### Maximum gap near the Fermi level, change in volume per atom and distance to the site's neighbours of point defects in crystals that contain tungsten

Here 16 point defects in crystals that contain tungsten appear with their maximum gap near the Fermi level, change in volume per atom and distance to the site's neighbours, each computed with PBE+D3(BJ) using GPAW 26.7.0.

```
crystal    crystal structure                      defect  max. gap near the Fermi level (eV)  change in volume (%)  mean distance to neighbours (Å)
WMo2Se6                   Cm  As-doped, cell of 27 atoms                                0.63                −1.251                            2.547
W3MoSe4S4              P-6m2                     8.33% P                                0.22                −0.730                            2.411
WS2                      R3m                     14.3% V                                0.77                −1.706                            2.356
W2TeS3                  P3m1  As-doped, cell of 24 atoms                                0.27                −0.076                            2.550
W3MoSe3S5                 Cm                       10% P                                0.46                −0.836                            2.423
WMoSe4                 P-3m1                    16.7% Nb                                0.37                 0.247                            2.565
WMoS4                  P-6m2  Se-doped, cell of 24 atoms                                0.77                 0.922                            2.528
WTeSe                 P6_3mc  Cl-doped, cell of 24 atoms                                0.61                −0.884                            2.505
W2Mo2SeS7               P3m1                     16.7% V                                0.42                −0.597                            2.403
WMo3S8                    Cm                    12.5% Cl                                0.66                 0.682                            2.508
WSeS                      Cm                      25% As                                0.65                −0.997                            2.556
W2SeS3                  P3m1  Cl-doped, cell of 24 atoms                                0.55                −1.036                            2.498
W3Se2S4                 P3m1   I-doped, cell of 36 atoms                                0.46                 2.133                            2.799
W3MoS8                  Pmm2  Br-doped, cell of 24 atoms                                0.56                 0.909                            2.635
WMoO4                  P-6m2                    6.25% Cl                                0.58                 5.496                            2.471
W3MoSe8                 Pmm2                    12.5% Br                                0.32                 1.174                            2.650
```

The change in volume per atom and the maximum gap near the Fermi level show no clear relation in this table.